Calculated Debye temperature, Young's modulus and minimum direct gap are given here for 14 crystals of space group C2/m. The method is PBE, and the program is the unnamed code.

```
crystal     elastic Debye temperature (K)  Young's modulus (GPa)  minimum direct gap (eV)
Pb7SeS6                            218.90                     75                      0.5
Pb6Te2SeS3                         196.93                     66                      0.6
YSc4AlN6                           792.04                    326                      0.7
NaCuO2                             396.34                     79                      0.9
Sc4AlN5                            879.35                    357                      1.3
Sc3AlN4                            878.86                    354                      1.4
Ga3AlN4                            752.97                    367                      1.4
GaInO3                             430.43                    145                      1.5
KSn2BiO6                           309.19                     83                      2.0
HfSnO4                             355.50                    126                      2.8
K2MgSnF6                           298.13                     46                      3.1
Y2O3                               473.49                    165                      4.2
ZrHfO4                             361.10                    121                      4.3
Y2Si2O7                            548.74                    157                      4.9
```

Where the Debye temperature is higher, the Young's modulus is usually higher too. Compare NaCuO2 with HfSnO4. The Debye temperature of NaCuO2 is higher: 396.34 K against 355.50 K. The Young's modulus of NaCuO2 is lower: 79 GPa against 126 GPa.